### Calculated volume per atom, elastic constant C11, density and Debye temperature for crystals that contain tantalum

The table below lists the volume per atom, elastic constant C11, density and Debye temperature of 11 crystals that contain tantalum, all calculated with MACE-MPA-0 in MACE 0.3.16.

```
crystal        structure  volume per atom (Å³)  C11 (GPa)  density (g/cm³)  elastic Debye temperature (K)
TaPd3             I4/mmm                  15.5     305.67             13.4                          356.8
TaNbVC3             I4mm                  10.7     585.78              9.3                          678.4
TaPbAsO6            P312                  14.3     206.87              7.2                          329.8
TaAlCoRh            P4mm                  13.9     331.22             11.0                          385.1
Ta3Ir              Pm-3n                  17.0     490.02             18.0                          303.2
ScTaSi2O8            I-4                   9.7     424.68              5.8                          624.4
TaMo2             I4/mmm                  16.4     518.29             12.6                          394.8
TaVWSi6             I4mm                  13.6     346.83              7.9                          582.7
TiTaW2              P4mm                  16.8     359.59             14.8                          291.4
Li4TaNbVBiO12         R3                  11.0     166.29              5.7                          410.6
HfTaGe2           P4/mmm                  18.7     198.25             11.2                          265.6
```

Among the crystals in the table, TaNbVC3 has the highest Debye temperature at 678.4 K, and HfTaGe2 has the lowest at 265.6 K. Looking at Debye temperature and volume per atom side by side, most crystals with a higher Debye temperature show a smaller volume per atom. An example that goes the other way: the Debye temperature of TaMo2 (394.8 K) is higher than that of TaPbAsO6 (329.8 K), and still TaMo2 has a larger volume per atom, 16.4 Å³ compared with 14.3 Å³. Of the crystals in the table, 3 contain vanadium. Their mean Debye temperature is 557.2 K, while the rest average 368.9 K.